Minimum direct gap and electron affinity of films with (001) faces

The table gives calculated values of the minimum direct gap and electron affinity for 14 films with (001) faces. The calculations were done in VASP with revTPSS. Before these calculations, the crystal structures were relaxed with PBEsol, which is another method.

```
crystal       crystal structure                     film  minimum direct gap (eV)  electron affinity (eV)
ZnSn2O5(001)               Cmcm                    5.1 Å                     0.27                   5.757
SnO2(001)                rutile                    6.4 Å                     1.02                   5.902
Na3AlP2(001)               Ibam                    4.5 Å                     1.23                   1.886
SnS2(001)                 Fd-3m                    5.2 Å                     1.61                   4.419
TiO2(001)              P4_2/mnm                    7.4 Å                     1.81                   3.922
Zn3SbP5(001)                  –  14 Å, Sb at the surface                     1.82                   3.101
ZnP2(001)                     –   14 Å, P at the surface                     1.87                   3.468
Ba2ZnO3(001)               C2/c                   12.4 Å                     2.64                   1.482
MgO(001)                      –   8 Å, Mg at the surface                     3.80                   1.404
ZrHfO4(001)                   –    7 Å, O at the surface                     3.83                   2.041
LiAlO2(001)            P4_12_12                   14.1 Å                     4.06                   2.258
HfO2(001)                rutile                    6.4 Å                     4.46                   2.013
KF(001)               rock salt                   21.2 Å                     5.49                   0.547
LiCl(001)             rock salt                    7.6 Å                     6.23                   0.945
```

The largest electron affinity is found for SnO2(001) and the smallest for KF(001), with values of 5.902 eV and 0.547 eV. When the crystals are compared, those with a larger electron affinity usually show a smaller minimum direct gap, though there may be exceptions. An exception is ZnP2(001): its electron affinity is larger than that of Na3AlP2(001) (3.468 eV against 1.886 eV), yet its minimum direct gap is larger (1.87 eV against 1.23 eV). LiAlO2(001) and Ba2ZnO3(001) also go against the tendency. Although LiAlO2(001) has a larger electron affinity than Ba2ZnO3(001), at 2.258 eV versus 1.482 eV, the minimum direct gap of LiAlO2(001) is larger, with 4.06 eV against 2.64 eV for Ba2ZnO3(001). A mean electron affinity of 5.359 eV is found for the 3 crystals that contain tin, while the other crystals have a mean of 2.097 eV.